For 9 germanium-doped crystals, the distance to the site's neighbours and substitution energy given here were calculated with HSE06, using the unnamed code.

| crystal | crystal structure | defect | mean distance to neighbours (Å) | substitution energy (eV) |
|---|---|---|---|---|
| In3AgP2Te2 | P-4m2 | Ge-doped, cell of 32 atoms | 2.601 | 1.307 |
| NiSi | P2_13 | Ge-doped, cell of 32 atoms | 2.453 | 0.610 |
| In2Pt | antifluorite | Ge-doped, cell of 24 atoms | 2.649 | 0.547 |
| Si2CN4 | Aea2 | Ge-doped, cell of 28 atoms | 1.640 | 3.204 |
| FeSi | CsCl type | Ge-doped, cell of 32 atoms | 2.378 | 1.481 |
| SiC | P3m1 | Ge-doped, cell of 70 atoms | 2.178 | 4.593 |
| InSb | Cmcm | Ge-doped, cell of 24 atoms | 2.957 | 0.783 |
| Pd5SnP | P4/mmm | Ge-doped, cell of 28 atoms | 2.802 | 0.730 |
| Zr5Si3 | P6_3/mcm | Ge-doped, cell of 48 atoms | 2.938 | 0.011 |

- For most pairs of crystals in the table, the one with the larger distance to the site's neighbours has the lower substitution energy.
- The tendency does not hold for Ge-doped InSb and Ge-doped In2Pt. With a distance to the site's neighbours of 2.957 Å, Ge-doped InSb exceeds Ge-doped In2Pt (2.649 Å) in this respect, but its substitution energy of 0.783 eV is higher than that of Ge-doped In2Pt, which is 0.547 eV.
- Of all entries, the substitution energy is highest for Ge-doped SiC and lowest for Ge-doped Zr5Si3, the values being 4.593 eV and 0.011 eV respectively.

The defect energies are for neutral defects, with atoms exchanged with the pure elements.